## Crystals of two elements: effective electron mass and band gap

The table below gives the effective electron mass and band gap of 8 crystals of two elements, calculated with mBJ in VASP 6.6.1. The structures used here come from an earlier relaxation with r2SCAN. Unlike the other columns, the mean atomic mass is taken from the formula, not calculated.

| crystal | electron mass (mₑ) | band gap (eV) | mean atomic mass (u) |
|---|---|---|---|
| HgS (P6_3mc) | 0.09 | 0.7 | 116.33 |
| GaAs (zinc blende) | 0.09 | 1.5 | 72.32 |
| Sn3N4 (P6_3/m) | 0.17 | 1.3 | 58.88 |
| ZnS (wurtzite) | 0.27 | 3.8 | 48.72 |
| In2O3 (Ia-3) | 0.30 | 3.1 | 55.53 |
| Al2O3 (R-3c) | 0.42 | 8.0 | 20.39 |
| WO3 (Cmcm) | 0.49 | 2.5 | 57.96 |
| TiO2 (P3_121) | 1.37 | 4.3 | 26.62 |

- In most cases, a crystal whose mean atomic mass is higher has a smaller effective electron mass.
- One exception is WO3. Its mean atomic mass of 57.96 u is higher than the 48.72 u of ZnS, but its effective electron mass, 0.49 mₑ, is larger than that of ZnS, 0.27 mₑ.
- The mean effective electron mass is 0.65 mₑ among the 4 crystals that contain oxygen and 0.15 mₑ among those that do not.